This table gathers calculated band gaps for 7 crystals that contain lanthanum. The calculations were done in Quantum ESPRESSO with RPBE. The geometries were not relaxed in this step, but earlier with PBE. The column with the mean atomic mass needs no calculation, since the formula fixes it.

```
crystal	mean atomic mass (u)	band gap (eV)
LaPtBi (half-Heusler)	181.0	0.000
BaLa3Sb3S (P-6m2)	118.9	0.602
BaLa3As3S (P-6m2)	101.4	0.864
BaLa3P3S (P-6m2)	84.9	0.939
La5AlO9 (P3m1)	57.7	2.403
LaSbO4 (Cmc2_1)	54.1	2.154
LaAsO4 (Cmc2_1)	46.3	1.970
```

The mean atomic mass and the band gap mostly move in opposite directions here. La5AlO9 and LaAsO4 go against this. Although La5AlO9 has the higher mean atomic mass of the two, 57.7 u against 46.3 u, its band gap is larger, 2.403 eV against 1.970 eV.